### Summary of densities of states near the Fermi level for crystals that contain carbon

The following table gives the densities of states near the Fermi level of 13 crystals that contain carbon, as calculated in FLEUR MaX-R8.1 with LDA. Structural relaxation was done in advance with PBEsol, and these calculations start from the relaxed structures. The mean atomic mass is taken from the formula of each crystal and was not calculated.

| crystal | structure | mean atomic mass (u) | DOS within 0.2 eV of the Fermi level (states/eV per atom) |
|---|---|---|---|
| Ta6CN2 | P312 | 125.1 | 0.30 |
| Ta2SiC | R-3m | 100.5 | 0.65 |
| Ta4NbC5 | C2/m | 87.7 | 0.32 |
| HfTiC | R3m | 79.5 | 0.57 |
| VWCN | P3m1 | 65.2 | 0.21 |
| Zr3TaC4 | Pm-3m | 62.8 | 0.22 |
| HfNb4C2N3 | R3m | 61.6 | 0.39 |
| WSiC2 | P6_3mc | 59.0 | 0.36 |
| LuNi2B2C | I4/mmm | 54.3 | 0.51 |
| TbNi2B2C | I4/mmm | 51.7 | 1.85 |
| ZrC | rock salt | 51.6 | 0.15 |
| TaV3C4 | Pm-3m | 47.7 | 0.54 |
| Si3Ge2C | P3m1 | 40.3 | 0.14 |

The density of states near the Fermi level ranges from 0.14 states/eV per atom for Si3Ge2C to 1.85 states/eV per atom for TbNi2B2C. The density of states near the Fermi level does not follow the mean atomic mass in any clear way across this set. The mean atomic mass of TbNi2B2C (51.7 u) is close to that of ZrC (51.6 u), but the density of states near the Fermi level is clearly different, at 1.85 states/eV per atom against 0.15 states/eV per atom.